# Computed defect formation energy, gap between filled and empty levels and outward shift of the neighbours for sulfur vacancies

For 16 sulfur vacancies, the table gives the defect formation energy, gap between filled and empty levels and outward shift of the neighbours as obtained from PBEsol calculations carried out with the unnamed plane-wave code.

| crystal | crystal structure | defect | defect formation energy (eV) | gap between filled and empty levels (eV) | mean outward shift of neighbours (Å) |
|---|---|---|---|---|---|
| CdHgSeS | Pmm2 | S vacancy, cell of 31 atoms | 1.95 | 0.9 | -0.14 |
| Zn2Cd2HgS5 | R3m | S vacancy (next to 3 Cd and 1 Zn), cell of 29 atoms | 2.54 | 0.8 | -0.34 |
| KAuS | Cmcm | S vacancy, cell of 23 atoms | 2.28 | 2.1 | -0.19 |
| Zn5Se2S3 | R3m | S vacancy (site 2 of 3), cell of 29 atoms | 3.79 | 1.4 | -0.23 |
| In2Cu2SeS3 | C2 | S vacancy (site 1 of 2), cell of 31 atoms | 2.02 | 0.4 | 0.09 |
| Mg2TeS | P3m1 | S vacancy, cell of 35 atoms | 4.10 | 1.5 | -0.11 |
| MgZn3Se2S2 | P3m1 | S vacancy (next to 3 Mg and 1 Zn), cell of 31 atoms | 3.83 | 1.4 | -0.26 |
| HfSn3SeS7 | R3m | S vacancy (site 1 of 3), cell of 23 atoms | 1.38 | 0.0 | 0.16 |
| Zn2SeS | P3m1 | S vacancy (site 2 of 2), cell of 31 atoms | 3.79 | 1.5 | -0.10 |
| W4S3O5 | – | S vacancy (site 1 of 2), sheet, cell of 35 atoms | 2.66 | 0.9 | 0.00 |
| Zn3HgS4 | Pm | S vacancy (site 3 of 4), +2% biaxial strain in the (010) plane, cell of 31 atoms | 3.83 | 1.2 | 0.06 |
| MgZnCd2TeS3 | Pm | S vacancy (next to 1 Cd, 2 Mg and 1 Zn), cell of 31 atoms | 3.33 | 1.6 | -0.31 |
| NbIr2BiS8 | – | S vacancy (site 5 of 8), sheet, cell of 35 atoms | 0.92 | 0.1 | -0.14 |
| Sn2Pb5Se3S4 | Imm2 | S vacancy (site 4 of 4), cell of 27 atoms | 2.17 | 0.0 | -0.07 |
| InAgS2 | Fdd2 | S vacancy, −1% biaxial strain in the (110) plane, cell of 31 atoms | 1.91 | 0.7 | -0.61 |
| SiS | – | S vacancy, sheet, cell of 47 atoms | 1.16 | 0.2 | -0.19 |

Averaged over the 3 crystals that contain magnesium, the gap between filled and empty levels is 1.5 eV. For the remaining crystals the mean is 0.8 eV. Crystals with a larger gap between filled and empty levels tend to have a higher defect formation energy as well, although the trend is not without exceptions. The S vacancy in KAuS and the S vacancy in Zn3HgS4 show that the rule can fail. The gap between filled and empty levels is larger for the S vacancy in KAuS (2.1 eV) than for the S vacancy in Zn3HgS4 (1.2 eV), whereas the defect formation energy is lower for the S vacancy in KAuS (2.28 eV) than for the S vacancy in Zn3HgS4 (3.83 eV). One more exception involves the S vacancy in MgZnCd2TeS3 and the S vacancy in MgZn3Se2S2. If we compare the two, the gap between filled and empty levels of the S vacancy in MgZnCd2TeS3 is larger, 1.6 eV against 1.4 eV. Its defect formation energy, however, is lower: 3.33 eV for the S vacancy in MgZnCd2TeS3 and 3.83 eV for the S vacancy in MgZn3Se2S2. The defects considered here are neutral, and their energies refer to atoms exchanged with the pure elements.